# Formation energy, density and lattice parameter a of crystals with the cubic perovskite structure

Using SevenNet 0.13.0 with SevenNet-0, I obtained formation energy, density and lattice parameter a for 17 crystals with the cubic perovskite structure. These are listed in the table. I derived the mean atomic mass from each formula. It is not a calculated result.

| crystal | formation energy (eV/atom) | density (g/cm³) | a (Å) | mean atomic mass (u) |
|---|---|---|---|---|
| CsSnI3 | -1.09 | 4.242 | 6.2789 | 126 |
| RbSnI3 | -1.03 | 3.989 | 6.2445 | 117 |
| KSnI3 | -0.99 | 3.713 | 6.2215 | 108 |
| CsCdBr3 | -1.36 | 4.545 | 5.6167 | 97 |
| RbGeBr3 | -1.19 | 3.887 | 5.5389 | 80 |
| CsNbS3 | -0.87 | 4.449 | 4.9350 | 64 |
| KBaH3 | -0.16 | 2.887 | 4.6910 | 36 |
| CsCaH3 | -0.42 | 2.955 | 4.6248 | 35 |
| BaZrO3 | -3.27 | 5.963 | 4.2546 | 55 |
| CsNbO3 | -2.22 | 6.284 | 4.1670 | 55 |
| BaNbO3 | -2.81 | 6.441 | 4.1550 | 56 |
| SnPbO3 | -1.40 | 8.844 | 4.1253 | 75 |
| CsZnH3 | 0.01 | 4.844 | 4.1016 | 40 |
| CsMnH3 | 0.08 | 4.649 | 4.0850 | 38 |
| CdTiO3 | -2.11 | 5.902 | 3.8843 | 42 |
| KMnH3 | -0.05 | 2.837 | 3.8443 | 19 |
| SiPbO3 | -1.80 | 8.930 | 3.7486 | 57 |

The mean atomic mass and the lattice parameter a tend to rise together: a higher mean atomic mass usually comes with a larger lattice parameter a. This does not hold for SiPbO3 and CsCaH3. Although SiPbO3 has the higher mean atomic mass (57 u against 35 u), its lattice parameter a of 3.7486 Å is smaller than that of CsCaH3, 4.6248 Å. The series KSnI3 6.2215 Å, RbSnI3 6.2445 Å, CsSnI3 6.2789 Å shows the lattice parameter a rising at each step down the group.